In the table below, 18 crystals of space group Pm are listed together with their density, minimum optical phonon frequency and mean nearest-neighbour distance, which were calculated with PBE using the unnamed plane-wave code.

| crystal | density (g/cm³) | min. optical phonon at Γ (cm⁻¹) | mean nearest-neighbour distance (Å) |
|---|---|---|---|
| Si2GeN4 | 3.9 | 135 | 1.764 |
| Al3InN4 | 4.4 | 132 | 1.927 |
| SiGe5N8 | 4.8 | 109 | 1.821 |
| Ni8Si7Ge | 6.2 | 97 | 2.296 |
| Ni3PtGe4 | 9.4 | 85 | 2.395 |
| RbNaH2O2 | 2.3 | 72 | 1.505 |
| HfGe5N8 | 5.7 | 70 | 1.868 |
| AlGaPN | 3.7 | 59 | 2.059 |
| Al4SbAsP2 | 3.2 | 57 | 2.437 |
| Ga4SbAsP2 | 4.7 | 47 | 2.435 |
| KNaH2S2 | 1.6 | 46 | 1.861 |
| AlInSbAs | 4.7 | 42 | 2.603 |
| Si2GeSn | 4.1 | 42 | 2.451 |
| In4SbAsP2 | 5.0 | 35 | 2.630 |
| In3SbAs2 | 5.4 | 32 | 2.705 |
| CdHg5S6 | 6.8 | 24 | 2.586 |
| TiTaSi2 | 7.7 | -36 | 2.581 |
| Si5GeP8 | 2.6 | -152 | 2.254 |

Crystals with a higher minimum optical phonon frequency mostly have a smaller mean nearest-neighbour distance. An exception is found in Ni3PtGe4 and KNaH2S2: Ni3PtGe4 has the higher minimum optical phonon frequency of the two (85 cm⁻¹ against 46 cm⁻¹), yet its mean nearest-neighbour distance is larger than that of KNaH2S2 (2.395 Å against 1.861 Å). Averaged over the 5 crystals that contain nitrogen, the minimum optical phonon frequency is 101 cm⁻¹, and averaged over the others, 30 cm⁻¹. The minimum optical phonon frequency ranges from -152 cm⁻¹ for Si5GeP8 to 135 cm⁻¹ for Si2GeN4. Along Al4SbAsP2 57 cm⁻¹, Ga4SbAsP2 47 cm⁻¹, In4SbAsP2 35 cm⁻¹, where only one element moves down its group, each step is accompanied by a fall in the minimum optical phonon frequency. Negative values in the phonon table denote imaginary frequencies. Such frequencies indicate that the structure is not stable in this form.